## Crystals of space group Pm: net spin moment per atom and band gap on the k-point mesh

We calculated the net spin moment per atom and band gap on the k-point mesh of 6 crystals of space group Pm with r2SCAN, using VASP 6.6.1. The results are shown in the table below. The atomic positions and cell shapes come from an earlier relaxation with PBE+U. A gap below 0.1 eV counts as zero.

```
crystal       net moment per atom (μB)  gap on the k-point mesh (eV)
V3NiAg2O10                       0.134                          0.00
Ba5Ni4CO13                       0.176                          0.00
TiMn3P4O16                       0.542                          0.00
Li2V3FeO10                       0.312                          0.44
NaLiV4O10                        0.125                          0.54
Ca2Mn2Bi6O13                     0.000                          1.65
```

As a rule, crystals with a larger band gap on the k-point mesh have a smaller net spin moment per atom, though the rule does not hold in every case. We can see an exception when we compare Li2V3FeO10 with V3NiAg2O10. Li2V3FeO10 has the larger band gap on the k-point mesh (0.44 eV against 0.00 eV), and yet its net spin moment per atom of 0.312 μB is larger than the 0.134 μB of V3NiAg2O10.